**Crystals of space group Pm that contain sulfur: band gap, density and volume per atom**

The table lists the band gap, density and volume per atom of 10 crystals of space group Pm that contain sulfur, calculated with PBEsol in VASP 6.6.1.

| crystal | band gap (eV) | density (g/cm³) | volume per atom (Å³) |
|---|---|---|---|
| Cu3AgSb4S8 | 0.7 | 5.248 | 20.606 |
| ZnCdSeS | 0.9 | 5.110 | 23.463 |
| MgHg5Se3S3 | 0.0 | 7.047 | 26.714 |
| Zn2Hg2Te3S | 0.0 | 6.816 | 28.831 |
| CuAg3Sb4S8 | 1.0 | 5.359 | 21.898 |
| Cd3Hg3Te4S2 | 0.0 | 6.712 | 31.203 |
| Fe2Sb2PS | 0.0 | 7.220 | 16.032 |
| Ga3InS4 | 1.7 | 4.527 | 20.737 |
| Mg2ZnHgS4 | 1.2 | 4.117 | 22.326 |
| LiLu2AgS4 | 2.1 | 5.887 | 20.908 |

Where the band gap is larger, the density is usually lower. One case against the trend: for LiLu2AgS4 the band gap is 2.1 eV and the density is 5.887 g/cm³, for ZnCdSeS the band gap is 0.9 eV and the density is 5.110 g/cm³. The larger band gap here comes with the higher density. Mean band gap: 0.3 eV for the 4 crystals that contain mercury, 1.1 eV for the rest. With PBEsol, calculated band gaps tend to come out smaller than in experiment.